# Crystals of space group P-3m1, calculated densities of states near the Fermi level

Calculated densities of states near the Fermi level of 7 crystals of space group P-3m1 (PBEsol, GPAW). The structures used here were relaxed with PBE+D3(BJ) in advance. The formula alone gives the mean atomic mass. It is not a calculated result.

| crystal | mean atomic mass (u) | DOS within 0.2 eV of the Fermi level (states/eV per atom) |
|---|---|---|
| HfPt2Se6 | 116 | 0.14 |
| ZrPt2Se6 | 106 | 0.16 |
| TaSnSe4 | 103 | 0.34 |
| TiPt2Se6 | 101 | 0.28 |
| SnSeS | 77 | 0.44 |
| NbSeS | 68 | 0.88 |
| ZrVSe2S2 | 61 | 0.42 |

NbSeS has the highest density of states near the Fermi level (0.88 states/eV per atom), HfPt2Se6 the lowest density of states near the Fermi level (0.14 states/eV per atom). On the whole, the density of states near the Fermi level is lower where the mean atomic mass is higher. Compared with TiPt2Se6, TaSnSe4 has the higher mean atomic mass (103 u against 101 u), yet its density of states near the Fermi level of 0.34 states/eV per atom is higher than the 0.28 states/eV per atom of TiPt2Se6.